# Calculated volume per atom, formation energy and net spin moment per atom across crystals of three elements

We compute the volume per atom, formation energy and net spin moment per atom of 12 crystals of three elements with PBE+U, using VASP 6.6.1, and collect the results in the table.

| crystal | structure | volume per atom (Å³) | formation energy (eV/atom) | net moment per atom (μB) |
|---|---|---|---|---|
| Eu3Ir4Pb4 | I-43m | 26.1 | −0.175 | 1.9 |
| Eu2Zn5In | Cmcm | 22.7 | −0.268 | 1.8 |
| Eu3Pt4Ge16 | I4/mmm | 21.3 | −0.389 | 0.3 |
| Gd6Zn23Ge | Fm-3m | 18.1 | −0.328 | 1.5 |
| GdHfMn4 | P6_3/mmc | 15.7 | 0.013 | 0.6 |
| GdIn2Cu9 | P4/mbm | 15.1 | −0.129 | 0.0 |
| KCr4F13 | I-4 | 12.1 | −2.842 | 0.0 |
| Rb2Co4O7 | C2/m | 12.0 | −1.339 | 0.0 |
| Fe6WO12 | P1 | 10.7 | −1.764 | 0.0 |
| FeRhO3 | Pnma | 10.3 | −1.326 | 0.0 |
| Fe2NiO3 | C2/m | 10.2 | −1.390 | 0.0 |
| ScNi2O4 | P-1 | 9.9 | −1.911 | 0.1 |

A larger net spin moment per atom tends to go with a larger volume per atom in this set. One exception involves ScNi2O4 and GdIn2Cu9. The net spin moment per atom of ScNi2O4 is larger (0.1 μB against 0.0 μB), but its volume per atom is smaller (9.9 Å³ against 15.1 Å³). The 3 crystals that contain europium have a mean volume per atom of 23.4 Å³, the others one of 12.7 Å³. Of all entries, Eu3Ir4Pb4 has the largest volume per atom, at 26.1 Å³, and ScNi2O4 has the smallest, at 9.9 Å³.